**Crystals that contain sulfur compared by band gaps**

We use VASP 6.6.1 to calculate, with r2SCAN, the band gaps of 6 crystals that contain sulfur. The table collects the results. The calculations start from crystal structures that r2SCAN+D3(BJ) has already relaxed. The column of mean atomic mass needs no calculation. We read it off the formula.

```
crystal           band gap (eV)  mean atomic mass (u)
NbW3Se3S5 (P3m1)           0.00                 86.80
NbMoS4 (Cm)                0.00                 52.85
TiWSe3S (P3m1)             0.00                 83.45
ZrSn3Se7S (Cm)             0.52                 86.02
WMoSe3S (P3m1)             0.78                 91.46
Bi2TeS2 (R-3m)             1.41                121.94
```

Crystals with a higher mean atomic mass mostly have a larger band gap as well. The tendency fails for NbW3Se3S5 against ZrSn3Se7S: the mean atomic mass of NbW3Se3S5 is higher (86.80 u versus 86.02 u), and still its band gap is smaller (0.00 eV versus 0.52 eV).